**Densities of states near the Fermi level of crystals of space group Im-3m**

HSE06 calculations with the unnamed code were performed for 8 crystals of space group Im-3m, and the resulting densities of states near the Fermi level are given in the table. Prior to these calculations, all structures were relaxed with r2SCAN. The values of the mean atomic mass are derived from the composition alone and are not results of the calculations.

```
crystal  mean atomic mass (u)  DOS within 0.2 eV of the Fermi level (states/eV per atom)
Nb3W5                     150                                                        0.4
V3W5                      134                                                        0.5
W3Mo5                     129                                                        0.4
Ta3Mo5                    128                                                        0.4
Ti3Mo5                     78                                                        1.2
V7Pt                       69                                                        0.7
V7Rh                       57                                                        1.0
V7Ru                       57                                                        1.1
```

For the 3 crystals that contain tungsten, the density of states near the Fermi level averages 0.4 states/eV per atom, against 0.9 states/eV per atom for all other entries. Crystals with a higher mean atomic mass tend to show a lower density of states near the Fermi level. This tendency is not followed by V3W5 and Ta3Mo5. Although the mean atomic mass of V3W5 is higher (134 u against 128 u), its density of states near the Fermi level of 0.5 states/eV per atom is higher than the 0.4 states/eV per atom of Ta3Mo5.